## Minimum direct gap and effective electron mass computed for crystals of four elements

This table lists the minimum direct gap and effective electron mass of 14 crystals of four elements, calculated with GLLB-SC in GPAW. All calculations start from structures previously relaxed with r2SCAN.

```
crystal       structure  minimum direct gap (eV)  electron mass (mₑ)
Ti4Pb2O9F2         C2/m                    4.419               2.066
Ta3NbN4O4            Cm                    3.952               1.829
Zr2HfTiO8            P2                    5.460               1.250
Si2GeSnO8            P3                    6.724               0.742
HfSi2GeO8          P3m1                    7.389               0.733
Si4GePbN8            Pm                    3.111               0.564
BaSrHf2O6        P4/mmm                    6.890               0.557
Ge4SnTe4Se           Cm                    0.818               0.257
Mg2Cd4Se3S3        P3m1                    2.184               0.193
Zn6Te3Se2S         P3m1                    1.021               0.131
Cd4TeSe2S          P3m1                    0.590               0.100
ZnCd3Te2Se2        Amm2                    1.071               0.087
Mg2Cd3Hg3Te8       P222                    1.113               0.080
Zn2BeHg3Te6          Cm                    0.540               0.045
```

In general, a larger effective electron mass is accompanied by a larger minimum direct gap, with some exceptions. One case that departs from this is Ti4Pb2O9F2, whose effective electron mass of 2.066 mₑ exceeds the 0.733 mₑ of HfSi2GeO8, while its minimum direct gap of 4.419 eV is smaller than the 7.389 eV of HfSi2GeO8. Of the crystals listed, Ti4Pb2O9F2 has the largest effective electron mass (2.066 mₑ) and Zn2BeHg3Te6 the smallest (0.045 mₑ). Si4GePbN8 and BaSrHf2O6 differ little in the effective electron mass, at 0.564 mₑ and 0.557 mₑ, but their minimum direct gap, 3.111 eV and 6.890 eV, is distinctly different.